# Young's modulus and effective hole mass of crystals of space group R-3

For this report, 8 crystals of space group R-3 were studied. Their Young's modulus and effective hole mass, as calculated with r2SCAN in the unnamed plane-wave code, are shown in the table.

```json
[
  {"crystal": "LiNbO3", "Young's modulus (GPa)": 106, "hole mass (mₑ)": 1.77},
  {"crystal": "MgSnO3", "Young's modulus (GPa)": 216, "hole mass (mₑ)": 1.85},
  {"crystal": "CoPtBr6", "Young's modulus (GPa)": 52, "hole mass (mₑ)": 1.85},
  {"crystal": "Al3InO6", "Young's modulus (GPa)": 288, "hole mass (mₑ)": 1.96},
  {"crystal": "Lu3GaO6", "Young's modulus (GPa)": 191, "hole mass (mₑ)": 2.03},
  {"crystal": "Lu6AlGaO12", "Young's modulus (GPa)": 201, "hole mass (mₑ)": 2.05},
  {"crystal": "Lu3AlO6", "Young's modulus (GPa)": 210, "hole mass (mₑ)": 2.08},
  {"crystal": "Ba2LaSbO6", "Young's modulus (GPa)": 69, "hole mass (mₑ)": 7.28}
]
```

In this table, there is no clear relation between the effective hole mass and the Young's modulus. Looking at the Young's modulus, the two ends of the range are Al3InO6 with 288 GPa and CoPtBr6 with 52 GPa.